Crystals of space group P3m1 that contain copper: mean nearest-neighbour distance, density and maximum zone-centre phonon frequency without LO shift

Calculated values of mean nearest-neighbour distance, density and maximum zone-centre phonon frequency without LO shift are tabulated for 12 crystals of space group P3m1 that contain copper. The method is PET-OMat-S and the program UPET 0.3.1. The mean atomic mass column is obtained from the formula, not from the calculations.

```
crystal    mean nearest-neighbour distance (Å)  density (g/cm³)  max. phonon at Γ, no LO shift (cm⁻¹)  mean atomic mass (u)
CuAu2Sn                                  2.707             12.5                                   193                144.05
AlCu7Ag8                                 2.674              9.1                                   327                 83.42
Ti3Ta2Cu5                                2.659              9.1                                   250                 82.32
Co5Ni2Cu                                 2.457              9.0                                   283                 59.45
GaNiCu                                   2.493              8.4                                   247                 63.99
Cu7SiGe                                  2.473              8.1                                   270                 60.62
FeCuSbAs                                 2.474              7.8                                   250                 79.02
CuAuCl2                                  2.299              6.2                                   288                 82.85
CuAgBr2                                  2.523              5.1                                   156                 82.81
Cu6SeS5                                  2.237              4.9                                   426                 51.71
MgCuO2                                   2.033              4.4                                   553                 29.96
CuAgCl2                                  2.381              4.4                                   245                 60.58
```

The density and the mean nearest-neighbour distance tend to rise together. Co5Ni2Cu and CuAgBr2 go against this: Co5Ni2Cu has the higher density (9.0 g/cm³ against 5.1 g/cm³), yet its mean nearest-neighbour distance is smaller (2.457 Å against 2.523 Å).